Linear thermal expansion coefficient at 300 K and shear modulus of crystals that contain yttrium

In the table below, 9 crystals that contain yttrium are listed together with their linear thermal expansion coefficient at 300 K and shear modulus, which were calculated with PBEsol using Quantum ESPRESSO 7.5.

| crystal | linear thermal expansion at 300 K (×10⁻⁶/K) | shear modulus (GPa) |
|---|---|---|
| YZnPb (half-Heusler) | 19.8 | 16 |
| YInAu2 (Heusler) | 15.3 | 27 |
| YCu5 (P6/mmm) | 12.7 | 53 |
| YScS2 (P4/mmm) | 12.6 | 52 |
| Y2SeS (P4/mmm) | 12.4 | 40 |
| LaYS2 (P4/mmm) | 10.9 | 44 |
| YPt3 (Cu3Au type) | 9.6 | 88 |
| YRu2Si2 (I4/mmm) | 6.6 | 83 |
| YScB4 (Pmmm) | 5.9 | 174 |

The smallest linear thermal expansion coefficient at 300 K is obtained for YScB4, with 5.9 ×10⁻⁶/K, and the largest for YZnPb, with 19.8 ×10⁻⁶/K. A higher shear modulus tends to go with a smaller linear thermal expansion coefficient at 300 K in this table. YCu5 and Y2SeS run against this tendency. Although YCu5 has the higher shear modulus (53 GPa, compared with 40 GPa for Y2SeS), its linear thermal expansion coefficient at 300 K of 12.7 ×10⁻⁶/K is larger than the 12.4 ×10⁻⁶/K of Y2SeS.